The band gaps of 11 crystals of space group R3c appear in the table that follows. They come from calculations with PBE, carried out in GPAW. Before these calculations were made, each structure was relaxed using PBEsol. Unlike the other columns, the mean atomic mass needs no calculation beyond the formula itself.

```
crystal,mean atomic mass (u),band gap (eV)
Na3SbS3,40.99,2.47
LiSbS3,44.98,0.56
AlInS3,47.60,1.66
SiSnS3,48.59,0.81
AlBiO3,56.79,2.84
Cu3SbS3,58.37,0.74
SiPbS3,66.29,1.43
AlBiS3,66.43,1.37
CsPbF3,79.42,3.35
In3SbS3,80.34,0.99
AlBiSe3,94.58,0.97
```

At one end of the range of band gaps stands CsPbF3, with 3.35 eV. At the other end is LiSbS3, with 0.56 eV. In this table there is no clear relation between the mean atomic mass and the band gap. Compare CsPbF3 and In3SbS3. Their mean atomic masses are nearly equal (79.42 u and 80.34 u), whereas the band gap is 3.35 eV for the one and 0.99 eV for the other. Going down the group, the band gap decreases without a break: AlBiO3 2.84 eV, AlBiS3 1.37 eV, AlBiSe3 0.97 eV. If we group together the 8 crystals that contain sulfur, their band gaps average 1.25 eV. The other crystals average 2.39 eV.